Crystals of three elements with their computed band gap, effective hole mass and effective electron mass

The table below lists the band gap, effective hole mass and effective electron mass of 10 crystals of three elements. All values were calculated with mBJ in VASP. Structures were relaxed with r2SCAN+rVV10 first, and the properties were then calculated on those fixed structures with a different method.

| crystal | band gap (eV) | hole mass (mₑ) | electron mass (mₑ) |
|---|---|---|---|
| MgSnO2 (P4mm) | 2.6 | 1.9 | 0.6 |
| SnPb2O4 (P1) | 2.4 | 1.5 | 0.9 |
| Sn5PbO8 (P-1) | 1.5 | 0.9 | 1.1 |
| Ge4Se3S (Pm) | 1.3 | 1.2 | 0.3 |
| CdSnO2 (P4mm) | 1.3 | 0.8 | 0.4 |
| MgPbSe2 (Cm) | 1.2 | 0.2 | 0.2 |
| ZnPbSe2 (Cm) | 1.2 | 0.4 | 0.2 |
| HgPbSe2 (Cm) | 1.1 | 0.6 | 0.5 |
| CdPbSe2 (Cm) | 0.7 | 0.2 | 0.4 |
| B2AsN (P-6m2) | 0.7 | 0.1 | 0.1 |

There is a general tendency for a larger effective hole mass to go with a larger band gap. Do not expect it to hold for every pair. Compare HgPbSe2 with MgPbSe2. The effective hole mass is 0.6 mₑ for HgPbSe2 and 0.2 mₑ for MgPbSe2, so HgPbSe2 has the larger effective hole mass. Even so, its band gap is smaller: 1.1 eV against 1.2 eV. A mean band gap of 1.9 eV is found for the 4 crystals that contain oxygen, against 1.0 eV for the remaining ones.